All values in the table below are results of calculations with rSCAN in VASP 6.6.1. They give the formation energy, minimum direct gap and volume per atom of 20 crystals of three elements.

```
crystal	formation energy (eV/atom)	minimum direct gap (eV)	volume per atom (Å³)
B2BiAs (P-4m2)	0.47	0.86	16.980
Si4Ge5Sn (I-4)	0.04	1.49	22.675
B2AsN (P-4m2)	0.03	0.16	9.531
Hf3Si5C8 (P-4)	-0.19	0.80	12.219
TlSbTe2 (R-3m)	-0.25	0.29	34.282
Zn3HgS4 (P-4m2)	-0.78	1.56	20.998
RbTaN2 (R-3m)	-0.93	2.09	14.569
ScAlN2 (P4/mmm)	-1.67	1.11	10.002
Cs2CO3 (P6_3/mcm)	-1.78	3.87	20.389
Rb2CO3 (P6_3/mcm)	-1.83	4.49	17.056
BAsO4 (I-4)	-1.86	5.85	11.441
Ti2N2O (Cmc2_1)	-2.06	2.43	16.428
AlAsO4 (P3_221)	-2.23	4.96	13.720
Ba4MgO5 (I4/m)	-2.65	2.68	18.655
AlGaO3 (R3m)	-2.65	3.40	9.619
ZrNF (half-Heusler)	-2.67	4.24	11.539
LaAlO3 (P3m1)	-3.05	3.32	13.407
TiSiO4 (I-4)	-3.12	4.69	20.465
LiBF4 (P-43m)	-3.14	10.42	9.433
ScTaO4 (Cmmm)	-3.48	3.06	11.891
```

With respect to the minimum direct gap, the extremes are LiBF4 at 10.42 eV and B2AsN at 0.16 eV. Crystals with a larger minimum direct gap tend to have a lower formation energy. A counterexample is provided by BAsO4 and ScTaO4. The minimum direct gap is 5.85 eV for BAsO4 and 3.06 eV for ScTaO4, so that of BAsO4 is larger. The formation energy is −1.86 eV/atom for BAsO4 and −3.48 eV/atom for ScTaO4, so that of BAsO4 is higher.